Calculated longitudinal speed of sound and Debye temperature for crystals of three elements

Each row is one of 14 crystals of three elements, with its calculated longitudinal speed of sound and Debye temperature. The method was PBEsol, and the program was VASP.

```
crystal                    longitudinal speed of sound (km/s)  elastic Debye temperature (K)
AlIn3Sb4 (I-42m)                                          3.7                         211.01
ZrGeO4 (Pc)                                               7.3                         578.90
Ca4SeO3 (Pm-3m)                                           6.7                         519.83
CaTlF3 (cubic perovskite)                                 4.0                         269.65
K4Br3F (Pm-3m)                                            3.3                         192.34
GaAlN2 (Cm)                                               8.5                         727.57
Mg3TiB8 (P6/mmm)                                         11.0                        1088.28
RbKF2 (P4/mmm)                                            4.0                         267.84
Y3ScAg4 (Im-3m)                                           4.1                         243.52
Al4SbAs3 (I-42m)                                          5.5                         349.20
CaCd3F8 (Pm-3m)                                           5.2                         349.04
Mg3SbAs (C2/m)                                            4.5                         272.23
BaAuSb (P6_3/mmc)                                         3.3                         198.02
Y2InN3 (Pmmm)                                             6.8                         554.07
```

- Split the table. The 4 crystals that contain fluorine average 4.1 km/s in longitudinal speed of sound, the remaining ones 6.1 km/s.
- Crystals with a higher longitudinal speed of sound tend to have a higher Debye temperature.
- Compare Y3ScAg4 with CaTlF3. The longitudinal speed of sound is 4.1 km/s for Y3ScAg4 and 4.0 km/s for CaTlF3. The Debye temperature is 243.52 K and 269.65 K. So Y3ScAg4 has the higher longitudinal speed of sound and yet the lower Debye temperature.